A look at crystals of space group R3m through their formation energy, density and volume per atom

The table below lists the formation energy, density and volume per atom of 18 crystals of space group R3m, all calculated with SevenNet-l3i5 in SevenNet 0.13.0.

```
crystal         formation energy (eV/atom)  density (g/cm³)  volume per atom (Å³)
CoNi2Cu2                             0.022            8.922                 11.29
V2CoNiSi8                           −0.358            4.459                 13.78
ZrSiC2                               0.077            4.279                 13.91
Li2Sn2C3                             0.782            4.849                 14.06
BaSr2Zr2Nb2O12                      −2.983            5.165                 14.77
PbZrO3                              −2.433            7.513                 15.31
CrCuS2                              −0.541            4.535                 16.45
Ga3In2P5                            −0.310            4.278                 23.05
Si2GeSn                              0.082            4.178                 24.59
ZrHf2SnSe8                          −0.902            6.731                 24.64
Sn4SeS7                             −0.366            4.324                 24.90
Ga3In2As5                           −0.280            5.172                 26.11
In5As3P2                            −0.230            5.040                 28.36
Al2In3Sb3As2                        −0.174            4.904                 30.94
In4Sb2AsP                           −0.145            5.198                 32.29
Ga3In2Sb5                           −0.113            5.326                 32.66
GaInSb2                             −0.113            5.333                 33.32
CdPbTe2                             −0.352            5.698                 41.88
```

The formation energy does not appear to follow the density in any clear way for this set of crystals. On average, the formation energy is −1.560 eV/atom for the 4 crystals that contain zirconium and −0.150 eV/atom for the remaining ones.